Each row of the table is one of 17 point defects in crystals that contain nitrogen. The defect formation energy and density of states near the Fermi level are given for each. The calculations used r2SCAN and were run in the unnamed plane-wave code.

```
crystal     crystal structure                                                                 defect  defect formation energy (eV)  DOS within 0.4 eV of the Fermi level (states/eV per atom)
YSc4N5                 I4/mmm                     N vacancy (next to 5 Sc and 1 Y), cell of 49 atoms                         3.723                                                      0.103
Ti2N                 P4_2/mnm                                       O interstitial, cell of 25 atoms                        -4.389                                                      0.470
ZrHfNbN3                 Imm2                                           Nb vacancy, cell of 29 atoms                         0.535                                                      0.268
HfMoN2                  P-6m2                                           Hf vacancy, cell of 35 atoms                         0.078                                                      0.470
Ta2CN                    P3m1                                            N vacancy, cell of 35 atoms                         1.870                                                      0.385
Nb2WCN2                  P3m1                     Nb vacancy (next to 3 C and 3 N), cell of 23 atoms                         4.339                                                      0.195
MoN                  P6_3/mmc  N vacancy, −0.8% biaxial strain in the (0001) plane, cell of 31 atoms                         0.519                                                      0.389
Ta2Nb3N5                P-6m2                             Nb vacancy (site 1 of 2), cell of 39 atoms                         3.973                                                      0.199
Hf3N2                    R-3m                             Hf vacancy (6-fold site), cell of 34 atoms                         0.551                                                      0.386
ZrTiN2                 P4/mmm                    N vacancy (next to 2 Ti and 4 Zr), cell of 31 atoms                         3.581                                                      0.436
TaNbCN                   Pmm2                    C vacancy (next to 2 Nb and 4 Ta), cell of 31 atoms                         1.799                                                      0.444
Ta4Nb4CN3                P3m1                                       C interstitial, cell of 49 atoms                        -0.846                                                      0.418
WN                   wurtzite                                            W vacancy, cell of 35 atoms                         1.505                                                      0.538
Nb2W2CN3                   Pm                              N vacancy (site 1 of 3), cell of 23 atoms                         3.409                                                      0.287
Zr2Hf2NbN5                R3m                    N vacancy (next to 3 Hf and 3 Nb), cell of 39 atoms                         2.377                                                      0.325
Zr3NbC2N2                R-3m                     Zr vacancy (next to 3 C and 3 N), cell of 31 atoms                         4.634                                                      0.266
Hf8C3N5                  C2/m                        C-on-N antisite (site 3 of 3), cell of 32 atoms                         2.019                                                      0.262
```

Which crystal has the highest defect formation energy? It is the Zr vacancy in Zr3NbC2N2, at 4.634 eV. The lowest belongs to the O interstitial in Ti2N, at -4.389 eV. The defect formation energy and the density of states near the Fermi level tend to move in opposite directions in this table. A crystal with a higher defect formation energy will most often have a lower density of states near the Fermi level. A few may break the pattern. Not every pair follows the trend. For the N vacancy in ZrTiN2 the defect formation energy is 3.581 eV and the density of states near the Fermi level is 0.436 states/eV per atom. For the Nb vacancy in ZrHfNbN3 they are 0.535 eV and 0.268 states/eV per atom. So the N vacancy in ZrTiN2 has the higher defect formation energy, but its density of states near the Fermi level is higher. Look also at the W vacancy in WN and the C interstitial in Ta4Nb4CN3. Here the W vacancy in WN has the higher defect formation energy of the two, with 1.505 eV against -0.846 eV. Still, its density of states near the Fermi level of 0.538 states/eV per atom is higher than the 0.418 states/eV per atom found for the C interstitial in Ta4Nb4CN3. The defects are neutral. Their energies are for atoms exchanged with the pure elements.